**Calculated mean nearest-neighbour distances of crystals of space group P-6m2**

This section turns to 6 crystals of space group P-6m2, whose mean nearest-neighbour distances were computed with revPBE as implemented in Quantum ESPRESSO and are listed in the table that follows. Unlike the other columns, the mean atomic mass is not calculated but simply follows from the formula of each crystal.

| crystal | mean atomic mass (u) | mean nearest-neighbour distance (Å) |
|---|---|---|
| CoRu2W | 111.2 | 2.631 |
| Co2Ru4WMo | 100.2 | 2.629 |
| CoRu2Mo | 89.3 | 2.627 |
| Fe2PI | 67.4 | 2.440 |
| Co2PI | 68.9 | 2.435 |
| SiGe | 50.4 | 2.425 |

Of all the crystals listed, CoRu2W shows the largest mean nearest-neighbour distance (2.631 Å), while the smallest mean nearest-neighbour distance belongs to SiGe (2.425 Å). There is a general tendency for the mean atomic mass to increase along with the mean nearest-neighbour distance: a larger mean nearest-neighbour distance usually goes together with a higher mean atomic mass. Fe2PI runs against this tendency: its mean nearest-neighbour distance of 2.440 Å is larger than that of Co2PI (2.435 Å), yet its mean atomic mass, 67.4 u, is lower than the 68.9 u found for Co2PI.